# Table of minimum direct gaps for crystals that contain fluorine

For 16 crystals that contain fluorine, the table gives the minimum direct gaps as calculated in GPAW 26.7.0 at the PBE0@PBE level. These calculations start from structures relaxed with PBE. Mean atomic masses need no calculation of the kind above. They are read off the chemical formula.

| crystal | minimum direct gap (eV) | mean atomic mass (u) |
|---|---|---|
| CaHgI2F2 (R-3m) | 4.7 | 89 |
| YTeF (P4/nmm) | 1.9 | 79 |
| SnF2 (P4_12_12) | 5.7 | 52 |
| Sr3PbF8 (Pm-3m) | 7.9 | 52 |
| HfSn3F10 (Pmmm) | 4.2 | 52 |
| NaBiF4 (R-3m) | 6.7 | 51 |
| NaAuF4 (I4/mcm) | 4.9 | 49 |
| LiTlF4 (R-3m) | 5.6 | 48 |
| SrClF (P4/nmm) | 8.1 | 47 |
| Sr2ClF3 (R3m) | 8.0 | 45 |
| SrF2 (Pnma) | 9.9 | 42 |
| Ag2SiF6 (Fm-3m) | 5.7 | 40 |
| BaBPF10 (P-62m) | 10.4 | 28 |
| NaLiAs2F12 (R-3m) | 8.1 | 25 |
| CaMgF4 (P4/mmm) | 9.2 | 23 |
| CaBPF10 (P-62m) | 10.6 | 21 |

The minimum direct gap is largest for CaBPF10, at 10.6 eV, and smallest for YTeF, at 1.9 eV. Crystals with a larger minimum direct gap mostly have a lower mean atomic mass. Sr3PbF8 and LiTlF4 run counter to this tendency. The minimum direct gap of Sr3PbF8 (7.9 eV) exceeds that of LiTlF4 (5.6 eV), whereas the mean atomic mass of Sr3PbF8 (52 u) is higher than that of LiTlF4 (48 u).